### Calculated density of states near the Fermi level and work function of films with (100) faces

We collect here the density of states near the Fermi level and work function of 10 films with (100) faces. Each value was computed with HSE06 using the unnamed plane-wave code. All calculations start from structures that had been relaxed with PBEsol.

```json
[
  {"crystal": "ZrTa5Nb(100)", "film": "10 Å, Zr at the surface", "DOS within 0.2 eV of the Fermi level (states/eV per atom)": 1.05, "work function (eV)": 3.61},
  {"crystal": "Ta6Nb(100)", "film": "10 Å, Ta at the surface", "DOS within 0.2 eV of the Fermi level (states/eV per atom)": 0.97, "work function (eV)": 4.17},
  {"crystal": "Ta5NbV(100)", "film": "10 Å, V at the surface", "DOS within 0.2 eV of the Fermi level (states/eV per atom)": 0.92, "work function (eV)": 4.20},
  {"crystal": "LaCeMg4Zn4(100)", "film": "9 Å, Ce at the surface", "DOS within 0.2 eV of the Fermi level (states/eV per atom)": 0.58, "work function (eV)": 3.36},
  {"crystal": "LaYMg4Zn4(100)", "film": "9 Å, Y at the surface", "DOS within 0.2 eV of the Fermi level (states/eV per atom)": 0.56, "work function (eV)": 3.48},
  {"crystal": "LaMg4ScZn4(100)", "film": "9 Å, Sc at the surface", "DOS within 0.2 eV of the Fermi level (states/eV per atom)": 0.53, "work function (eV)": 3.54},
  {"crystal": "Fe2Ru5B14(100)", "film": "10 Å, Fe at the surface", "DOS within 0.2 eV of the Fermi level (states/eV per atom)": 0.23, "work function (eV)": 4.98},
  {"crystal": "Co2Ru5B14(100)", "film": "10 Å, Co at the surface", "DOS within 0.2 eV of the Fermi level (states/eV per atom)": 0.20, "work function (eV)": 5.08},
  {"crystal": "Ir2Ru5B14(100)", "film": "10 Å, Ir at the surface", "DOS within 0.2 eV of the Fermi level (states/eV per atom)": 0.18, "work function (eV)": 5.28},
  {"crystal": "RuB2(100)", "film": "10 Å, Ru at the surface", "DOS within 0.2 eV of the Fermi level (states/eV per atom)": 0.18, "work function (eV)": 5.05}
]
```

The data show a tendency for the work function and the density of states near the Fermi level to move in opposite directions. A crystal with a larger work function mostly has a lower density of states near the Fermi level. The trend does not hold for ZrTa5Nb(100) relative to LaCeMg4Zn4(100). The work function is larger for ZrTa5Nb(100) (3.61 eV) than for LaCeMg4Zn4(100) (3.36 eV). The density of states near the Fermi level of ZrTa5Nb(100) (1.05 states/eV per atom) is nonetheless higher than that of LaCeMg4Zn4(100) (0.58 states/eV per atom). The mean work function is 5.10 eV over the 4 crystals that contain boron. Over all other crystals it is 3.73 eV.